Minimum direct gap and effective electron mass in crystals of four elements

Values of minimum direct gap and effective electron mass are given for 8 crystals of four elements. All were obtained from r2SCAN calculations performed with VASP. These calculations used structures relaxed in advance with PBE.

\begin{tabular}{lrrr}
\hline
crystal & structure & minimum direct gap (eV) & electron mass (mₑ) \\
\hline
Sn2Pb3Te3Se2 & I4mm & 0.36 & 0.230 \\
SrLi3AlTe4 & P-43m & 1.94 & 0.333 \\
Sr2HfPbO6 & I4/m & 2.58 & 0.402 \\
Mg4HfSiO8 & C2/m & 4.05 & 0.438 \\
Ba2SrHf3O9 & P4/mmm & 4.43 & 0.488 \\
Sr2ZrHfO6 & I4/m & 4.40 & 0.670 \\
Lu2ScAlO6 & R3 & 5.36 & 0.833 \\
YAl4BN6 & P3m1 & 3.10 & 1.698 \\
\hline
\end{tabular}

The largest and smallest values of the minimum direct gap are those of Lu2ScAlO6 (5.36 eV) and Sn2Pb3Te3Se2 (0.36 eV). The table shows a tendency for the minimum direct gap to rise with the effective electron mass. YAl4BN6 departs from this tendency: its effective electron mass is larger than that of Ba2SrHf3O9 (1.698 mₑ against 0.488 mₑ), yet its minimum direct gap is smaller (3.10 eV against 4.43 eV).

Such results leave open whether every crystal listed can be synthesized. Several are hypothetical structures.